## Results for films that contain sodium: band gap, ionisation energy and electron affinity

For 6 films that contain sodium, the table gives the band gap, ionisation energy and electron affinity as calculated with LDA in Quantum ESPRESSO 7.5. Before these calculations, the structures were relaxed with r2SCAN.

| crystal | crystal structure | film | band gap (eV) | ionisation energy (eV) | electron affinity (eV) |
|---|---|---|---|---|---|
| Na3Sb(0001) | P6_3/mmc | 19.1 Å | 0.44 | 3.011 | 2.6 |
| NaMoO3F(010) | P2_1/m | 3.7 Å | 3.79 | 8.333 | 4.5 |
| NaReO4(001) | I4_1/a | 11.5 Å | 3.47 | 8.342 | 4.9 |
| NaSbO2(001) | C2/c | 10.9 Å | 1.68 | 5.036 | 3.4 |
| NaBF4(100) | Cmcm | 3.4 Å | 7.67 | 9.513 | 1.8 |
| Na2PtH6(110) | Fm-3m | 7.7 Å | 3.52 | 6.315 | 2.8 |

A larger band gap is, for the most part, accompanied by a higher ionisation energy. NaMoO3F(010) and NaReO4(001) go against this tendency: NaMoO3F(010) has the larger band gap of the two (3.79 eV against 3.47 eV), yet its ionisation energy, 8.333 eV, is lower than that of NaReO4(001), 8.342 eV. Of the crystals in the table, NaBF4(100) has the highest ionisation energy, 9.513 eV, and Na3Sb(0001) the lowest ionisation energy, 3.011 eV.